Notes on distance to the site's neighbours and change in volume per atom in point defects in crystals that contain germanium

Below are 9 point defects in crystals that contain germanium with their distance to the site's neighbours and change in volume per atom. All values were calculated in the unnamed code at the r2SCAN level.

```
crystal,crystal structure,defect,mean distance to neighbours (Å),change in volume (%)
Sc4Ge3,I-43d,16.7% Sn,2.9600,3.2
Cu2GeS3,Imm2,"Bi-doped, cell of 30 atoms",2.6613,3.0
ZnGeAs2,I-42d,"Te-doped, cell of 32 atoms",2.6778,2.8
GeSn,Imm2,20% As,2.6948,2.1
GeNi2O4,spinel,"Cr-doped, cell of 28 atoms",2.0228,0.9
Si2GeC,P3m1,"N-doped, cell of 48 atoms",2.0732,0.7
Ge,diamond,"Li-doped, cell of 32 atoms",2.4617,0.4
Si3Ge2C,Cm,8.33% B,2.0796,0.3
MgCu2GeTe4,I-42m,25% As,2.4296,-6.2
```

Range of change in volume per atom: from −6.2 % for MgCu2GeTe4 with 25% As up to 3.2 % for Sc4Ge3 with 16.7% Sn. On the whole, crystals with a larger distance to the site's neighbours also have a larger change in volume per atom, though not without exception. Compare MgCu2GeTe4 with 25% As with Cr-doped GeNi2O4: MgCu2GeTe4 with 25% As has the larger distance to the site's neighbours (2.4296 Å against 2.0228 Å) but the smaller change in volume per atom (−6.2 % against 0.9 %). Although Li-doped Ge and MgCu2GeTe4 with 25% As are close in distance to the site's neighbours, at 2.4617 Å and 2.4296 Å, their changes in volume per atom of 0.4 % and −6.2 % are well apart.